## Results for films with (100) faces: surface energy and mean nearest-neighbour distance

The table lists the surface energy and mean nearest-neighbour distance of 8 films with (100) faces, calculated with MEAM in LAMMPS 22 Jul 2025.

```
crystal      crystal structure    film  surface energy (J/m²)  mean nearest-neighbour distance (Å)
Co2Cu(100)              I4/mmm   3.8 Å                  1.869                               2.4029
Ni5Pd2(100)               C2/m   4.0 Å                  1.899                               2.4754
Co2Pd(100)                Immm   5.2 Å                  2.201                               2.5274
Li2Mg(100)                Cmcm   4.9 Å                  0.444                               3.0325
NiCu(100)                 C2/m   8.1 Å                  1.331                               2.4778
NiPd(100)                 C2/m   8.5 Å                  1.472                               2.5628
FeCoNi(100)               I4mm   3.7 Å                  2.171                               2.3702
Si3C(100)               Pmn2_1  10.0 Å                  2.246                               1.9363
```

Of the crystals in the table, Si3C(100) has the highest surface energy, 2.246 J/m², and Li2Mg(100) the lowest surface energy, 0.444 J/m². On the whole, a larger mean nearest-neighbour distance goes with a lower surface energy.

Co2Pd(100) and Co2Cu(100) depart from this pattern. The mean nearest-neighbour distance is larger for Co2Pd(100) (2.5274 Å) than for Co2Cu(100) (2.4029 Å), yet the surface energy of Co2Pd(100), at 2.201 J/m², is higher than the 1.869 J/m² found for Co2Cu(100). Taking the 3 crystals that contain cobalt as a group, their mean surface energy is 2.080 J/m², against 1.478 J/m² for all others. Although the mean nearest-neighbour distance of Co2Pd(100) (2.5274 Å) is close to that of NiPd(100) (2.5628 Å), their surface energies differ clearly, at 2.201 J/m² and 1.472 J/m².